Calculated elastic constant C13, volume per atom and minimum optical phonon frequency for crystals that contain silver

Below are the elastic constant C13, volume per atom and minimum optical phonon frequency of 12 crystals that contain silver, all calculated with PET-OMat-S using UPET.

| crystal | structure | C13 (GPa) | volume per atom (Å³) | min. optical phonon at Γ (cm⁻¹) |
|---|---|---|---|---|
| CdCuAgSnSe4 | I-4 | 42 | 27.040 | 34.7 |
| Sm2AgAuSb4 | P-4m2 | 50 | 25.161 | 41.8 |
| Ti2Cu2Ag | R3m | 85 | 15.229 | 50.5 |
| AgAuSn2 | P-3m1 | 45 | 24.124 | 53.1 |
| GaCuAg | P3m1 | 71 | 15.558 | 59.5 |
| Cd3CoAgRu3 | P4mm | 81 | 16.503 | 71.4 |
| CoCuAg | P3m1 | 78 | 13.643 | 73.5 |
| LaAg2 | P6/mmm | 43 | 24.914 | 74.6 |
| Al6Co3Ni2Ag | P-3m1 | 86 | 12.588 | 76.4 |
| NiAgIr2 | P4/mmm | 180 | 14.332 | 94.5 |
| TiAg2Au | P4/mmm | 96 | 17.688 | 108.7 |
| Mn6AlAgC2 | P4/mmm | 81 | 11.643 | 111.4 |

In this set, CdCuAgSnSe4 has the largest volume per atom and Mn6AlAgC2 the smallest volume per atom, with values of 27.040 Å³ and 11.643 Å³. The elastic constant C13 and the volume per atom tend to move in opposite directions in this set. An exception to this is TiAg2Au. Its elastic constant C13 (96 GPa) is higher than that of CoCuAg (78 GPa), yet its volume per atom (17.688 Å³) is larger than the 13.643 Å³ of CoCuAg. Another exception concerns NiAgIr2 and Mn6AlAgC2: NiAgIr2 has the higher elastic constant C13 (180 GPa against 81 GPa), yet its volume per atom of 14.332 Å³ is larger than the 11.643 Å³ of Mn6AlAgC2. The mean volume per atom is 22.324 Å³ for the 3 crystals that contain gold and 16.828 Å³ for all other crystals in the table.

These results say nothing about whether every crystal here can be made. Some are known only from calculations.